## Zirconium vacancies in crystals that contain nitrogen: density of states near the Fermi level and defect formation energy

Below are 8 zirconium vacancies in crystals that contain nitrogen with their density of states near the Fermi level and defect formation energy. We computed them with PBEsol, using VASP 6.6.1.

| crystal | crystal structure | defect | DOS within 0.4 eV of the Fermi level (states/eV per atom) | defect formation energy (eV) |
|---|---|---|---|---|
| Zr2CN | Pmmm | Zr vacancy (next to 2 C and 4 N), +3% biaxial strain in the (100) plane, cell of 31 atoms | 0.21 | 5.52 |
| ZrHf2CN2 | Imm2 | Zr vacancy, cell of 29 atoms | 0.21 | 4.58 |
| Zr4CrN5 | Immm | Zr vacancy (site 2 of 2), cell of 29 atoms | 0.32 | 4.08 |
| Zr3CN2 | P-3m1 | Zr vacancy (site 3 of 3), cell of 35 atoms | 0.24 | 3.94 |
| Zr2TiN3 | P-3m1 | Zr vacancy, cell of 23 atoms | 0.32 | 3.54 |
| Zr5HfN6 | C2/m | Zr vacancy (site 2 of 3), cell of 23 atoms | 0.26 | 3.31 |
| ZrTi2N3 | P-3m1 | Zr vacancy, cell of 23 atoms | 0.35 | 3.19 |
| ZrTi4N5 | R-3m | Zr vacancy, cell of 39 atoms | 0.37 | 2.89 |

The density of states near the Fermi level and the defect formation energy mostly run against each other: a higher density of states near the Fermi level usually means a lower defect formation energy. The Zr vacancy in Zr4CrN5 is an exception. Its density of states near the Fermi level is higher than that of the Zr vacancy in Zr5HfN6 (0.32 states/eV per atom against 0.26 states/eV per atom), but its defect formation energy is higher (4.08 eV against 3.31 eV). Crystals that contain carbon (3 of them) average 0.22 states/eV per atom in density of states near the Fermi level, the rest 0.32 states/eV per atom. Defect energies are for neutral defects, with atoms exchanged with the pure elements.